The mean nearest-neighbour distance, lattice parameter b and formation energy of 9 crystals of space group Pm that contain iridium are collected here. Each value is the result of a calculation with SevenNet-0 in SevenNet 0.13.0.

```
crystal         mean nearest-neighbour distance (Å)   b (Å)  formation energy (eV/atom)
Co6Pd3Ir                                     2.5241  2.6448                      0.1080
Ni2IrRuSi4                                   2.3601  3.1659                     -0.6139
Ni3Pd2Pt2IrSi4                               2.3507  3.7677                     -0.6260
Ni3Pd2PtIr2Si4                               2.3305  3.7366                     -0.6115
Pt2Ir2Si3Ge                                  2.4143  3.6137                     -0.6613
Co3IrSiGe                                    2.3457  3.7307                     -0.3094
Ni3Pd2Ir3Si4                                 2.3263  3.6933                     -0.6020
NiIr3Si4                                     2.4022  3.2873                     -0.6823
Al5CoNi2CuIr                                 2.4946  2.8999                     -0.6450
```

Where the lattice parameter b is larger, the mean nearest-neighbour distance is mostly smaller. Compare Ni3Pd2Pt2IrSi4 with Ni3Pd2Ir3Si4. With 3.7677 Å against 3.6933 Å, Ni3Pd2Pt2IrSi4 has the larger lattice parameter b. Its mean nearest-neighbour distance, however, is larger, at 2.3507 Å against 2.3263 Å.

The lattice parameter b ranges from 2.6448 Å for Co6Pd3Ir to 3.7677 Å for Ni3Pd2Pt2IrSi4. Crystals that contain platinum, 3 in all, average 3.7060 Å in lattice parameter b, against 3.2370 Å for the rest.